**Mean nearest-neighbour distance and formation energy of crystals of three elements**

Below are the mean nearest-neighbour distance and formation energy of 15 crystals of three elements. Each value was computed with PET-OMAD-S in UPET.

```json
[
  {"crystal": "Mg2AsI", "structure": "P3m1", "mean nearest-neighbour distance (Å)": 2.609, "formation energy (eV/atom)": -0.631},
  {"crystal": "Mg4InSb", "structure": "R-3m", "mean nearest-neighbour distance (Å)": 2.856, "formation energy (eV/atom)": -0.183},
  {"crystal": "Pd4SiGe", "structure": "P-6", "mean nearest-neighbour distance (Å)": 2.480, "formation energy (eV/atom)": -0.680},
  {"crystal": "Mg3Cu3Bi4", "structure": "P-43m", "mean nearest-neighbour distance (Å)": 2.747, "formation energy (eV/atom)": 0.143},
  {"crystal": "TaNb3Se6", "structure": "Pm", "mean nearest-neighbour distance (Å)": 2.566, "formation energy (eV/atom)": -0.879},
  {"crystal": "ZrTaC2", "structure": "Pmmm", "mean nearest-neighbour distance (Å)": 2.250, "formation energy (eV/atom)": 0.150},
  {"crystal": "Rb2Pd3Se4", "structure": "Fddd", "mean nearest-neighbour distance (Å)": 2.706, "formation energy (eV/atom)": -0.707},
  {"crystal": "Y2CdSe4", "structure": "spinel", "mean nearest-neighbour distance (Å)": 2.695, "formation energy (eV/atom)": -1.507},
  {"crystal": "SrCu2As2", "structure": "P-3m1", "mean nearest-neighbour distance (Å)": 2.527, "formation energy (eV/atom)": -0.410},
  {"crystal": "Hg6TeSe5", "structure": "R3", "mean nearest-neighbour distance (Å)": 2.663, "formation energy (eV/atom)": -0.185},
  {"crystal": "Pt2SiGe", "structure": "Pmma", "mean nearest-neighbour distance (Å)": 2.484, "formation energy (eV/atom)": -0.522},
  {"crystal": "TiMoC2", "structure": "P3m1", "mean nearest-neighbour distance (Å)": 2.050, "formation energy (eV/atom)": -0.098},
  {"crystal": "Si12SnC3", "structure": "I-4m2", "mean nearest-neighbour distance (Å)": 2.086, "formation energy (eV/atom)": 0.291},
  {"crystal": "Pt2Bi3Sb", "structure": "P2_1", "mean nearest-neighbour distance (Å)": 2.727, "formation energy (eV/atom)": -0.296},
  {"crystal": "Al3InN4", "structure": "Pm-3m", "mean nearest-neighbour distance (Å)": 2.125, "formation energy (eV/atom)": -0.769}
]
```

The table shows no clear relation between formation energy and mean nearest-neighbour distance. The 3 crystals that contain carbon have a mean formation energy of 0.114 eV/atom. For the others the mean is -0.552 eV/atom.